Data: net spin moment per atom, ionisation energy, band gap and electron affinity of 12 single layers, each value calculated in VASP with HSE06. Before these calculations, the structures were relaxed with PBEsol.

| crystal | net moment per atom (μB) | ionisation energy (eV) | band gap (eV) | electron affinity (eV) |
|---|---|---|---|---|
| MnCl2 | 1.667 | 7.609 | 4.5 | 3.114 |
| CoCl2 | 1.000 | 7.821 | 3.9 | 3.931 |
| Cr3CoS4Br4 | 0.750 | 6.637 | 1.0 | 5.598 |
| NiI2 | 0.667 | 6.180 | 2.3 | 3.891 |
| CrSnTe3 | 0.600 | 5.097 | 0.9 | 4.237 |
| VBr3 | 0.500 | 7.202 | 2.3 | 4.907 |
| CrGaS2I2 | 0.500 | 6.263 | 1.6 | 4.677 |
| MgMnH4O4 | 0.500 | 3.182 | 1.9 | 1.283 |
| CdNi2Br6 | 0.444 | 7.407 | 3.5 | 3.892 |
| CdNi2Cl6 | 0.444 | 8.203 | 4.3 | 3.893 |
| CrGaBr6 | 0.375 | 7.705 | 3.4 | 4.332 |
| Na2ReI4Br2 | 0.333 | 7.091 | 2.5 | 4.627 |

Highest value of ionisation energy: CdNi2Cl6, 8.203 eV. Lowest value: MgMnH4O4, 3.182 eV. A larger band gap generally goes with a higher ionisation energy. MnCl2 and CoCl2 run against this tendency. MnCl2 has the larger band gap, 4.5 eV against 3.9 eV, but its ionisation energy, 7.609 eV, is lower than the 7.821 eV of CoCl2. For the 3 crystals that contain chlorine, the ionisation energy averages 7.878 eV, compared with 6.307 eV for all others.